Transverse speed of sound, shear modulus, elastic constant C13 and bulk modulus for crystals of four elements

The table below lists 10 crystals of four elements with their transverse speed of sound, shear modulus, elastic constant C13 and bulk modulus. All values were calculated with PBEsol in VASP.

```
crystal      structure  transverse speed of sound (km/s)  shear modulus (GPa)  C13 (GPa)  bulk modulus (GPa)
Cs2TiAg2Te4   P4_2/mcm                              1.44                11.69      15.66                  22
Li2Ag2TeSe        P4mm                              1.62                16.16      32.48                  43
Ga3InAsP3         P3m1                              3.05                43.00      34.72                  75
Cd2SnSe2S         I4mm                              2.00                25.94      36.97                  65
Mg2AlAuTe4       I-42m                              1.67                14.41      38.45                  45
Zn2AlAgTe4       I-42m                              1.93                20.69      41.72                  50
InBPN             P3m1                              3.85                76.67      55.57                 136
SrMnTeO6          P312                              3.16                50.48      60.98                 108
LuZnAgP2          P3m1                              2.46                45.51      62.48                  98
Al3PtRhIr         P4mm                              2.77                88.63     189.00                 219
```

Crystals with a higher bulk modulus tend to have a higher shear modulus as well, though not in every case. Not every pair follows this. For Mg2AlAuTe4 the bulk modulus is 45 GPa and the shear modulus is 14.41 GPa. For Li2Ag2TeSe they are 43 GPa and 16.16 GPa. So the higher bulk modulus here comes with the lower shear modulus. The mean bulk modulus is 54 GPa for the 5 crystals that contain tellurium and 119 GPa for all others.